This table covers 7 crystals that contain hafnium. It shows mean nearest-neighbour distance and density. These were computed with r2SCAN+D3(BJ), using the unnamed code. Mean atomic mass comes from the formula alone. No calculation is needed.

| crystal | mean nearest-neighbour distance (Å) | density (g/cm³) | mean atomic mass (u) |
|---|---|---|---|
| Hf3Se2S4 (C2/m) | 2.56 | 6.488 | 91 |
| HfVSi4 (Amm2) | 2.49 | 6.624 | 57 |
| HfNbCN (R3m) | 2.24 | 10.831 | 74 |
| Hf3TiO8 (Immm) | 2.01 | 8.244 | 59 |
| ZrHf2TiO8 (C222) | 2.00 | 6.466 | 52 |
| HfTi3O8 (Immm) | 1.96 | 5.737 | 38 |
| HfWO5 (I4mm) | 1.86 | 5.490 | 63 |

As a rule, a larger mean nearest-neighbour distance comes with a higher density. The rule is not strict. Compare Hf3Se2S4 with HfNbCN. Hf3Se2S4 has the larger mean nearest-neighbour distance: 2.56 Å against 2.24 Å. Its density is lower, though: 6.488 g/cm³ against 10.831 g/cm³. HfNbCN has the highest density, at 10.831 g/cm³. HfWO5 has the lowest, at 5.490 g/cm³.